**Calculated electron affinity, surface energy and ionisation energy for films that contain tellurium**

I ran 7 films that contain tellurium through VASP 6.6.1 at the r2SCAN level. The table gives their electron affinity, surface energy and ionisation energy.

| crystal | crystal structure | film | electron affinity (eV) | surface energy (J/m²) | ionisation energy (eV) |
|---|---|---|---|---|---|
| K2Te(111) | antifluorite | 4.8 Å | 1.07 | 0.16 | 3.525 |
| Cs2Te3(110) | Cmc2_1 | 6.9 Å | 2.72 | 0.15 | 4.100 |
| SnPbTe2(110) | P4/mmm | 9.5 Å | 3.75 | 0.25 | 4.208 |
| Sn3TeSe2(100) | Immm | 8.7 Å | 3.86 | 0.15 | 4.481 |
| RhAsTe(001) | P2_13 | 6.2 Å | 4.55 | 0.85 | 5.008 |
| CdAg2SiTe4(100) | I-42m | 12.5 Å | 4.63 | 0.45 | 5.639 |
| ThBaTe4(110) | C2/m | 17.1 Å | 4.71 | 0.60 | 4.724 |

There is a rough trend. A larger electron affinity mostly comes with a higher ionisation energy. ThBaTe4(110) and RhAsTe(001) go against this. ThBaTe4(110) has the larger electron affinity of the two (4.71 eV against 4.55 eV), but its ionisation energy is lower: 4.724 eV against 5.008 eV. Of all these crystals, ThBaTe4(110) has the largest electron affinity and K2Te(111) the smallest. The values are 4.71 eV and 1.07 eV.